### Calculated lattice parameter a and density for crystals of space group Pm-3m that contain carbon

The lattice parameter a and density of 11 crystals of space group Pm-3m that contain carbon were calculated with r2SCAN, using VASP 6.6.1, and are given in the table. Mean atomic mass is not a calculated result. It follows from the formula.

```
crystal  a (Å)  density (g/cm³)  mean atomic mass (u)
Fe3GeC    3.70            8.236                    50
CdNi3C    3.83            8.876                    60
Ni3HgC    3.85           11.309                    78
HgPd3C    4.18           12.120                   106
NdRh3C    4.21           10.378                    93
Ti3InC    4.24            5.911                    54
Ti3TaC4   4.37            7.411                    47
Hf3TaC4   4.58           13.180                    96
Zr3TaC4   4.64            8.343                    63
ZrHf3C4   4.65           11.119                    84
Y3GaC     4.85            5.057                    70
```

Density and lattice parameter a are not clearly related here. For Fe3GeC and Zr3TaC4, density nearly matches (8.236 g/cm³ vs 8.343 g/cm³), but lattice parameter a does not (3.70 Å vs 4.64 Å).